### Defect formation energy and density of states near the Fermi level of point defects in crystals that contain copper

This table gives defect formation energy and density of states near the Fermi level for 11 point defects in crystals that contain copper. They were computed in VASP 6.6.1 at the PBEsol level.

```
crystal     crystal structure                                                             defect  defect formation energy (eV)  DOS within 0.4 eV of the Fermi level (states/eV per atom)
MgCu4Sn                 F-43m                                       Mg vacancy, cell of 23 atoms                           1.8                                                      0.332
Al2CuRu                  Cmmm  Al-on-Ru antisite (next to 8 Al, 3 Cu and 3 Ru), cell of 32 atoms                           1.8                                                      0.302
NbAlCuRu                 Pmmm                                       Ru vacancy, cell of 31 atoms                           1.8                                                      0.600
MgCu2             cubic Laves                                       Cu vacancy, cell of 23 atoms                           1.2                                                      0.371
Al4CuAu                  I422                                Al-on-Au antisite, cell of 24 atoms                           1.0                                                      0.302
AlCu                   P2_1/m                 Al-on-Cu antisite (12-fold site), cell of 32 atoms                           0.9                                                      0.245
Al6Cu                    C2/m                                       Cu vacancy, cell of 34 atoms                           0.7                                                      0.405
Al7Cu                    C2/m                  Cu-on-Al antisite (site 3 of 4), cell of 32 atoms                          -0.2                                                      0.371
Al3CuAg                  P3m1                                Cu-on-Ag antisite, cell of 30 atoms                          -0.4                                                      0.302
Al4CuPt                P4/mmm                                Pt-on-Cu antisite, cell of 24 atoms                          -2.1                                                      0.360
Sr3Fe2CuO6             P4/mmm                                   O interstitial, cell of 49 atoms                          -2.5                                                      0.372
```

The defect formation energy and the density of states near the Fermi level show no clear relation in this table. Each defect is neutral, and its energy assumes that atoms are exchanged with the pure elements.